The table lists the electron affinity, surface energy, ionisation energy and band gap of 21 films with (110) faces, calculated with HSE06 in VASP 6.6.1.

```
crystal	crystal structure	film	electron affinity (eV)	surface energy (J/m²)	ionisation energy (eV)	band gap (eV)
MgHgTe2(110)	I-42d	13.7 Å	3.809	0.230	5.826	2.016
La2SeNF(110)	C2/m	11.4 Å	2.127	0.824	5.108	2.980
GaAlSb2(110)	I-42d	17.4 Å	3.840	0.584	5.015	1.175
MgZnTe2(110)	I-42d	20.0 Å	3.174	0.308	6.011	2.838
ZnMoO4(110)	P2/c	7.2 Å	4.970	0.458	9.058	4.089
Sr2MgSb2(110)	Cmc2_1	9.2 Å	2.132	0.788	3.349	1.218
HfO2(110)	Pca2_1	10.9 Å	1.431	1.632	6.627	5.196
ZrO2(110)	P2_1/c	7.3 Å	1.629	1.296	7.063	5.434
Mg3BN3(110)	P4/mmm	10.9 Å	2.759	0.757	4.258	1.500
AlWO4(110)	C2/m	9.7 Å	3.864	1.506	6.131	2.267
In2GeTe(110)	I-42d	9.0 Å	3.586	0.416	4.905	1.319
ZnBeTe2(110)	I-42d	8.3 Å	2.982	0.341	5.796	2.814
CuBSe2(110)	I-42d	9.3 Å	3.618	0.250	5.837	2.219
LaNbO4(110)	C2/c	14.6 Å	0.892	0.955	6.206	5.314
ScTaO4(110)	P2/c	11.0 Å	2.602	1.541	7.482	4.880
Bi2SeO6(110)	Ccce	10.7 Å	3.335	0.121	7.448	4.113
GeSn4Te5(110)	I4	13.9 Å	3.461	0.192	4.644	1.183
YTaO4(110)	C2/c	9.5 Å	1.058	1.111	6.243	5.184
CdZnS2(110)	I-42d	6.0 Å	3.503	0.458	6.586	3.083
SiN2(110)	Pa-3	7.9 Å	4.463	4.843	6.211	1.748
Cd2SeS(110)	I-42d	8.4 Å	3.978	0.344	6.432	2.454
```

With some exceptions, the crystals with higher ionisation energies are also those with larger band gaps. SiN2(110) and La2SeNF(110) run against this tendency. Although the ionisation energy of SiN2(110) is higher, 6.211 eV as against 5.108 eV, its band gap (1.748 eV) is smaller than that of La2SeNF(110) (2.980 eV). Another exception is ZnMoO4(110). Its ionisation energy of 9.058 eV is higher than the 6.206 eV of LaNbO4(110), yet its band gap, 4.089 eV, is smaller than that of LaNbO4(110) (5.314 eV). The ionisation energy hardly differs between AlWO4(110) and YTaO4(110), 6.131 eV against 6.243 eV, whereas the band gap differs clearly, 2.267 eV against 5.184 eV.